## Computed distance to the site's neighbours and substitution energy for gallium-doped crystals that contain aluminium

The table lists the distance to the site's neighbours and substitution energy of 12 gallium-doped crystals that contain aluminium, all calculated with PET-OMAD-S in UPET.

```
crystal    crystal structure                                                                 defect  mean distance to neighbours (Å)  substitution energy (eV)
Al2Cu                  P-3m1     Ga-doped, +2% biaxial strain in the (0001) plane, cell of 27 atoms                            2.783                       0.1
MgAl3                   Cmmm                                             Ga-doped, cell of 32 atoms                            2.886                       0.0
Al3Ni                   Pmmm                                             Ga-doped, cell of 32 atoms                            2.728                       0.0
Ti2NbAl9                C2/m                                             Ga-doped, cell of 36 atoms                            2.808                      -0.1
V2AlC               P6_3/mmc                                             Ga-doped, cell of 32 atoms                            2.790                      -0.1
AlCuPt2               P4/mmm                                             Ga-doped, cell of 32 atoms                            2.695                       0.9
AlCu                    R-3m                                             Ga-doped, cell of 32 atoms                            2.665                       0.1
AlMoGe                P3_212                                             Ga-doped, cell of 27 atoms                            2.707                       0.4
Zr4AlCdC2              P-6m2  Ga-doped, −0.75% biaxial strain in the (0001) plane, cell of 32 atoms                            3.150                      -0.3
AlInSbAs                 R3m                                             Ga-doped, cell of 28 atoms                            2.595                       0.2
Ta3Al5                P4/mmm                                             Ga-doped, cell of 32 atoms                            2.833                       0.0
NbAl3Pt2              Pmc2_1                                             Ga-doped, cell of 24 atoms                            2.782                       0.7
```

- Taken over the whole table, a lower substitution energy is mostly found together with a larger distance to the site's neighbours.
- With a distance to the site's neighbours of 2.782 Å, Ga-doped NbAl3Pt2 exceeds Ga-doped AlCu (2.665 Å) in this respect, yet the substitution energy of Ga-doped NbAl3Pt2, 0.7 eV, is higher than that of Ga-doped AlCu, 0.1 eV.
- Among these crystals, Ga-doped Zr4AlCdC2 has the largest distance to the site's neighbours, at 3.150 Å, while Ga-doped AlInSbAs has the smallest, at 2.595 Å.
- Ga-doped V2AlC and Ga-doped NbAl3Pt2 have nearly the same distance to the site's neighbours (2.790 Å and 2.782 Å) but clearly different substitution energies: -0.1 eV and 0.7 eV.

Here every defect is neutral, and atoms are exchanged with the pure elements when the energies are computed.